## Calculated ionisation energy, electron affinity and band gap for films with (10-10) faces

So what's in the table: 7 films with (10-10) faces, with ionisation energy, electron affinity and band gap for each, worked out using PBE0@PBE in GPAW 26.7.0. Before any of this, the crystal structures were relaxed using PBE.

| crystal | crystal structure | film | ionisation energy (eV) | electron affinity (eV) | band gap (eV) |
|---|---|---|---|---|---|
| BN(10-10) | wurtzite | 8.8 Å | 7.574 | 1.65 | 5.92 |
| SiGe(10-10) | wurtzite | 6.8 Å, H-capped | 5.267 | 2.95 | 2.31 |
| Al2GaB3P3N3(10-10) | P31m | 4.8 Å | 6.335 | 3.30 | 3.03 |
| AlP(10-10) | wurtzite | 13.5 Å | 6.504 | 3.33 | 3.17 |
| CdTe(10-10) | wurtzite | 8.1 Å | 6.172 | 3.45 | 2.72 |
| CdS(10-10) | wurtzite | 14.5 Å | 6.990 | 4.05 | 2.94 |
| ZnO(10-10) | – | 11 Å, Zn at the surface | 7.767 | 4.55 | 3.21 |

Of all the crystals listed, ZnO(10-10) comes out with the highest ionisation energy, 7.767 eV, while SiGe(10-10) has the lowest, 5.267 eV. In most cases, a crystal with a larger band gap also has a higher ionisation energy. It doesn't hold for BN(10-10) compared with ZnO(10-10). Its band gap is larger (5.92 eV against 3.21 eV), yet its ionisation energy, at 7.574 eV, is lower than that of ZnO(10-10), at 7.767 eV.